In this example we consider 7 films that contain silicon. For each of them the ionisation energy and band gap were calculated at the LDA level using CP2K 2026.2, and the results are collected in the following table. It should be mentioned that the crystal structures were taken from an earlier relaxation with r2SCAN.

| crystal | crystal structure | film | ionisation energy (eV) | band gap (eV) |
|---|---|---|---|---|
| Cs2SiF6(110) | Fm-3m | 9.4 Å | 8.03 | 6.394 |
| SiC(10-10) | P6_3mc | 5.3 Å, H-capped | 5.08 | 3.204 |
| SiSn(11-20) | wurtzite | 6.3 Å, H-capped | 5.08 | 1.972 |
| Si3C(11-20) | P3m1 | 8.4 Å | 4.84 | 0.207 |
| Si5C(100) | I-4m2 | 3.6 Å, H-capped | 4.38 | 0.985 |
| SiGe(001) | C2/c | 9.6 Å, H-capped | 4.27 | 0.520 |
| ZrSiC2(10-10) | P6_3mc | 14.2 Å | 3.52 | 0.248 |

The table suggests a connection between band gap and ionisation energy. Crystals with a larger band gap usually show a higher ionisation energy as well. The tendency does not hold for every pair. Compare SiGe(001) and Si3C(11-20): SiGe(001) has the larger band gap (0.520 eV against 0.207 eV), while its ionisation energy is lower (4.27 eV against 4.84 eV). Of the crystals in the table, 4 contain carbon. Their mean ionisation energy is 4.46 eV, whereas the remaining crystals have a mean of 5.79 eV.